### Computed minimum direct gaps for a set of crystals that contain aluminium

This section turns to 8 crystals that contain aluminium, whose minimum direct gaps were computed with Hartree-Fock as implemented in the unnamed plane-wave code and are listed in the table that follows. The calculations start from crystal structures that had already been relaxed with r2SCAN. Whereas the other quantities were calculated, the mean atomic mass is obtained directly from the formula of each crystal.

```
crystal      structure  mean atomic mass (u)  minimum direct gap (eV)
AlAgTe2          I-42d                 97.51                     7.97
Al2In4Sb5P        P3m1                 96.08                     4.92
Al3GaIn2Sb6       P3m1                 92.57                     5.76
Al2In4As5P        P3m1                 76.57                     6.80
Al3GaIn2As6       P3m1                 69.15                     6.78
Al2In4PN5         P3m1                 51.19                     2.47
Al3GaIn2P6        P3m1                 47.18                     7.87
Al3GaIn2N6        P3m1                 38.70                     8.91
```

For the crystals considered here, knowing the minimum direct gap says little about the mean atomic mass, as no consistent relation between them can be seen. A close match in minimum direct gap does not guarantee a similar mean atomic mass: AlAgTe2 and Al3GaIn2P6, with 7.97 eV and 7.87 eV, have a mean atomic mass of 97.51 u and 47.18 u respectively.

Each step down the group in the series Al3GaIn2N6 8.91 eV, Al3GaIn2P6 7.87 eV, Al3GaIn2As6 6.78 eV, Al3GaIn2Sb6 5.76 eV brings a decrease in the minimum direct gap. The largest minimum direct gap in the table is found for Al3GaIn2N6, namely 8.91 eV, and the smallest for Al2In4PN5, namely 2.47 eV.